# Results for films with (110) faces: surface energy, mean nearest-neighbour distance, density of states near the Fermi level and work function

The following table holds the surface energy, mean nearest-neighbour distance, density of states near the Fermi level and work function of 9 films with (110) faces. All values come from calculations with PBE in VASP 6.6.1.

| crystal | crystal structure | film | surface energy (J/m²) | mean nearest-neighbour distance (Å) | DOS within 0.2 eV of the Fermi level (states/eV per atom) | work function (eV) |
|---|---|---|---|---|---|---|
| CoSi2(110) | fluorite | 7.6 Å | 1.698 | 2.311 | 0.7 | 4.96 |
| Pd(110) | fcc | 8.4 Å | 1.634 | 2.714 | 2.4 | 4.77 |
| Al2CoRu(110) | Heusler | 4.2 Å | 2.338 | 2.519 | 1.6 | 4.76 |
| FeCo(110) | CsCl type | 4.0 Å | 2.229 | 2.365 | 0.8 | 4.69 |
| MnNi(110) | P4/mmm | 6.2 Å | 1.732 | 2.479 | 0.7 | 4.53 |
| W4Mo(110) | C2/m | 12.7 Å | 3.486 | 2.660 | 0.7 | 4.42 |
| ZnCu4(110) | I4/m | 12.3 Å | 1.546 | 2.527 | 0.3 | 4.28 |
| TiAl(110) | P4/mmm | 10.0 Å | 1.622 | 2.790 | 0.9 | 4.04 |
| La2ZnAu(110) | P4/mmm | 10.7 Å | 0.769 | 3.134 | 1.0 | 2.94 |

Among the crystals, CoSi2(110) reaches the largest work function with 4.96 eV, while La2ZnAu(110) shows the smallest work function with 2.94 eV. Crystals with a larger mean nearest-neighbour distance mostly have a smaller work function. A case that does not fit is the comparison of Pd(110) (mean nearest-neighbour distance 2.714 Å, work function 4.77 eV) with MnNi(110) (mean nearest-neighbour distance 2.479 Å, work function 4.53 eV), where the larger mean nearest-neighbour distance is accompanied by a larger work function. For the 3 crystals that contain cobalt, the mean work function is 4.80 eV, compared with 4.16 eV for the rest.